Crystals that contain nitrogen: minimum optical phonon frequency and minimum direct gap

For this exercise I calculated the minimum optical phonon frequency and minimum direct gap of 11 crystals that contain nitrogen with r2SCAN, running VASP, and collected the results in the table below. I did not calculate the mean atomic mass. It comes directly from the chemical formula.

```
crystal           min. optical phonon at Γ (cm⁻¹)  minimum direct gap (eV)  mean atomic mass (u)
Y2Sc3N5 (I4/mmm)                           126.61                    0.532                    38
Y2ScAlN4 (P4mm)                           -282.62                    0.640                    38
Y2ScAlN4 (P2/m)                            -60.60                    0.685                    38
Y2ScGaN4 (P4mm)                           -229.89                    0.808                    44
Y2ScN3 (Immm)                               60.52                    0.960                    44
Al3P2N (I-4m2)                             141.16                    1.254                    26
CaZrN2 (R-3m)                              132.58                    1.477                    40
Sc2GaInN4 (C2/m)                           109.34                    2.239                    41
LaSc3N4 (P-43m)                            154.80                    2.462                    41
ScAl3N4 (Pmm2)                             188.99                    3.401                    23
P3N5 (Imm2)                                252.84                    3.952                    20
```

As a rule, where the minimum optical phonon frequency is higher, the minimum direct gap is larger too. Not every pair fits. The minimum direct gap of Y2Sc3N5 is smaller than that of Y2ScGaN4 (0.532 eV against 0.808 eV), although the minimum optical phonon frequency of Y2Sc3N5 is higher (126.61 cm⁻¹ against -229.89 cm⁻¹). The minimum direct gap ranges from 0.532 eV for Y2Sc3N5 up to 3.952 eV for P3N5. Among the 5 crystals that contain yttrium, the minimum direct gap averages 0.725 eV. The remaining crystals average 2.464 eV.

If a frequency in this table is negative, read it as imaginary. I treat an imaginary frequency as a sign that the structure is not stable in the form given here. Keep in mind that these calculations say nothing about whether each crystal can actually be made. Some are known only on paper.